Calculated volume per atom, formation energy and density of crystals that contain tin

The entries in the table are the volume per atom, formation energy and density of 12 crystals that contain tin, computed with LDA in VASP. No calculation enters the mean atomic mass. It follows from the formula of each crystal.

| crystal | structure | volume per atom (Å³) | formation energy (eV/atom) | density (g/cm³) | mean atomic mass (u) |
|---|---|---|---|---|---|
| RbKSn2O3 | R-3m | 20.8 | -1.694 | 4.7 | 59 |
| GeSn2PbSe2S2 | P4/mmm | 23.9 | -0.413 | 6.4 | 92 |
| Co2NiSn2 | P3m1 | 14.6 | -0.113 | 9.4 | 83 |
| GeSnSe2 | Cm | 23.4 | -0.328 | 6.2 | 87 |
| Cu3Au3Sn2 | Amm2 | 16.2 | -0.014 | 13.1 | 127 |
| Sr2SnPbO6 | Fm-3m | 14.1 | -2.287 | 7.1 | 60 |
| Zn2SnTeSe2 | I4/mmm | 22.4 | -0.217 | 6.6 | 89 |
| CuAg2Sn | P2_1/m | 16.2 | 0.007 | 10.2 | 99 |
| CuAuSn2 | P3m1 | 19.9 | -0.168 | 10.4 | 124 |
| SnSiO4 | Cmmm | 9.7 | -2.481 | 6.0 | 35 |
| Zn2GeSnAs4 | I-4 | 23.2 | -0.134 | 5.6 | 78 |
| GeSnTe2S2 | C2 | 29.3 | -0.171 | 4.8 | 85 |

The formation energy and the mean atomic mass go roughly hand in hand: a higher formation energy usually comes with a higher mean atomic mass. Zn2GeSnAs4 and GeSn2PbSe2S2 go against this trend. Zn2GeSnAs4 has the higher formation energy of the two (-0.134 eV/atom against -0.413 eV/atom), yet its mean atomic mass, 78 u, is lower than that of GeSn2PbSe2S2, 92 u. The formation energy ranges from -2.481 eV/atom for SnSiO4 to 0.007 eV/atom for CuAg2Sn. If we separate the 3 crystals that contain oxygen from the others, their mean formation energy is -2.154 eV/atom against -0.172 eV/atom.